## Elastic constant C33 and transverse speed of sound for a set of crystals that contain tin

This table gives the elastic constant C33 and transverse speed of sound for 15 crystals that contain tin. The values come from calculations with SevenNet-l3i5, done in SevenNet 0.13.0.

```
crystal	C33 (GPa)	transverse speed of sound (km/s)
Si5GeSnC5 (P3m1)	312.22	4.22
Sr2CaSn3O9 (P4/mmm)	283.40	3.81
HfZn2SnO6 (R3)	221.52	3.08
Cu6AuSn (P4/mmm)	156.15	1.70
ZrHf2SnS8 (R3m)	56.86	2.09
In2GeSnO6 (R3)	145.65	2.59
TiMn2SnO6 (R3)	206.46	3.04
ZnCdNiSn (P3m1)	132.31	1.43
CaSc2SnO6 (R-3)	199.07	3.93
Zr5AuSn3 (P6_3/mcm)	164.74	2.25
TiSi2SnO8 (I-4m2)	420.58	4.19
SnPb4Se5 (I4/mmm)	103.65	1.69
Ni9Sn2Sb (I4/mmm)	205.17	2.27
Hf2SiSnO8 (I-4m2)	421.71	3.07
Cu5AuSn6 (P-3m1)	111.16	1.47
```

The transverse speed of sound ranges from 1.43 km/s for ZnCdNiSn to 4.22 km/s for Si5GeSnC5. Crystals with a higher elastic constant C33 mostly have a higher transverse speed of sound as well. There are exceptions. ZnCdNiSn does not fit the pattern when set beside ZrHf2SnS8. Its elastic constant C33 is higher (132.31 GPa against 56.86 GPa). Its transverse speed of sound is lower (1.43 km/s against 2.09 km/s). Hf2SiSnO8 and CaSc2SnO6 also depart from the trend. With 421.71 GPa, Hf2SiSnO8 has a higher elastic constant C33 than CaSc2SnO6, which has 199.07 GPa. The transverse speed of sound of Hf2SiSnO8 (3.07 km/s) is still lower than the transverse speed of sound of CaSc2SnO6 (3.93 km/s). TiSi2SnO8 and Hf2SiSnO8 have nearly the same elastic constant C33, 420.58 GPa and 421.71 GPa. Their transverse speed of sound differs clearly, 4.19 km/s against 3.07 km/s.